Maximum atomic spin moment, formation energy and volume per atom of crystals of four elements

For 9 crystals of four elements, the maximum atomic spin moment, formation energy and volume per atom were calculated with PBE+U using VASP, and the results are collected in the table below. Mean atomic masses are included for reference. They are fixed by the composition and do not come from the calculations.

```
crystal	max. spin moment of an atom (μB)	formation energy (eV/atom)	volume per atom (Å³)	mean atomic mass (u)
KEuFe4As4 (P4/mmm)	6.73	-0.424	19.6	71
MnAgSnO4 (Pmc2_1)	3.92	-1.614	13.2	49
RbFeSn3O8 (Cm)	4.30	-2.024	14.0	48
GaCo2SbO6 (R3)	2.70	-1.747	10.9	41
CaHfV2O8 (I-4m2)	0.00	-3.008	12.9	37
NbVMnO6 (R3)	4.65	-2.424	13.2	33
LiNbVO4 (P4_322)	2.62	-2.687	11.8	31
V3CuP4O16 (Pm)	1.91	-2.503	12.2	25
Li6Fe5NiO12 (C2/m)	4.28	-1.850	9.4	24
```

- The largest volume per atom in the table belongs to KEuFe4As4 (19.6 Å³). The smallest volume per atom belongs to Li6Fe5NiO12 (9.4 Å³).
- Taken as a whole, the table suggests that a larger volume per atom usually accompanies a higher mean atomic mass.
- GaCo2SbO6 and NbVMnO6 illustrate an exception: the mean atomic mass of GaCo2SbO6 (41 u) is higher than that of NbVMnO6 (33 u), but the volume per atom of GaCo2SbO6 (10.9 Å³) is smaller than that of NbVMnO6 (13.2 Å³).